Calculated band gaps of crystals of space group Pm

The table gives the band gaps calculated for 13 crystals of space group Pm. The calculations were performed with VASP 6.6.1 at the revPBE level. All calculations were performed on geometries previously relaxed with PBEsol. No calculation is involved in the mean atomic mass, which is fixed by the formula of each compound.

| crystal | band gap (eV) | mean atomic mass (u) |
|---|---|---|
| In2AsP | 0.193 | 83.88 |
| NiPtMo2Si4 | 0.000 | 69.75 |
| Ti2NiPtSi4 | 0.000 | 57.73 |
| Al4SnPbO8 | 3.723 | 40.13 |
| Al2AsP | 1.357 | 39.96 |
| AlGaInB5N8 | 2.598 | 23.60 |
| Si8GeSnC10 | 1.156 | 26.81 |
| ZrTi2PdSi4 | 0.000 | 50.71 |
| Ga2AsP | 1.150 | 61.34 |
| AlGaInAs3 | 0.514 | 72.72 |
| Si3Ge3N8 | 3.373 | 29.59 |
| Ta2NiPtSi4 | 0.000 | 91.00 |
| Zr2NiPtSi4 | 0.000 | 68.57 |

A higher mean atomic mass is generally accompanied by a smaller band gap, although the trend is not strict. This tendency does not hold for AlGaInAs3 and Ti2NiPtSi4. Although AlGaInAs3 has the higher mean atomic mass of the two (72.72 u against 57.73 u), its band gap, 0.514 eV, is larger than that of Ti2NiPtSi4, 0.000 eV. Likewise, In2AsP has a higher mean atomic mass than ZrTi2PdSi4 (83.88 u and 50.71 u, respectively), yet the band gap of In2AsP is larger (0.193 eV compared with 0.000 eV). For Al2AsP 1.357 eV, Ga2AsP 1.150 eV, In2AsP 0.193 eV, where one element is replaced by the next heavier member of its group, the band gap becomes smaller at each step. When the crystals are grouped, the 4 that contain platinum show a mean band gap of 0.000 eV, while the remainder show 1.563 eV. Although Al4SnPbO8 and Al2AsP have nearly equal values of the mean atomic mass, 40.13 u and 39.96 u, the band gap is 3.723 eV for Al4SnPbO8 and 1.357 eV for Al2AsP.